## Table of maximum shift of a host atom and gap between filled and empty levels for sulfur vacancies in crystals that contain sulfur

The table lists the maximum shift of a host atom and gap between filled and empty levels of 11 sulfur vacancies in crystals that contain sulfur, as calculated with r2SCAN in VASP 6.6.1.

| crystal | crystal structure | defect | max. shift of a host atom (Å) | gap between filled and empty levels (eV) |
|---|---|---|---|---|
| CsGaS2 | C2/c | S vacancy, cell of 31 atoms | 0.290 | 2.71 |
| Hf2Sn2TeS7 | Cm | S vacancy (site 3 of 5), cell of 23 atoms | 0.493 | 0.58 |
| Zr2Sn2Se3S5 | Cm | S vacancy (site 3 of 3), cell of 23 atoms | 0.508 | 0.00 |
| Rb4MoS4 | P-43m | S vacancy, cell of 35 atoms | 0.543 | 0.58 |
| HfTiS4 | Pc | S vacancy (site 1 of 4), cell of 23 atoms | 0.626 | 0.02 |
| Zn2TeS | R3m | S vacancy, cell of 27 atoms | 0.771 | 1.30 |
| Cd3Se2S | P3m1 | S vacancy (site 1 of 2), cell of 35 atoms | 0.842 | 1.28 |
| ZnCd3Se2S2 | P3m1 | S vacancy (next to 1 Cd and 3 Zn), cell of 31 atoms | 0.859 | 1.41 |
| HgPbTeS | R3m | S vacancy, cell of 31 atoms | 1.091 | 0.10 |
| Be3Cd3SeS5 | P3m1 | S vacancy (site 3 of 5), cell of 35 atoms | 1.667 | 0.66 |
| ZnHgS2 | R3m | S vacancy (next to 1 Hg and 3 Zn), cell of 27 atoms | 1.750 | 1.19 |

The maximum shift of a host atom ranges from 0.290 Å for the S vacancy in CsGaS2 to 1.750 Å for the S vacancy in ZnHgS2. No clear relation between the maximum shift of a host atom and the gap between filled and empty levels is seen in this table.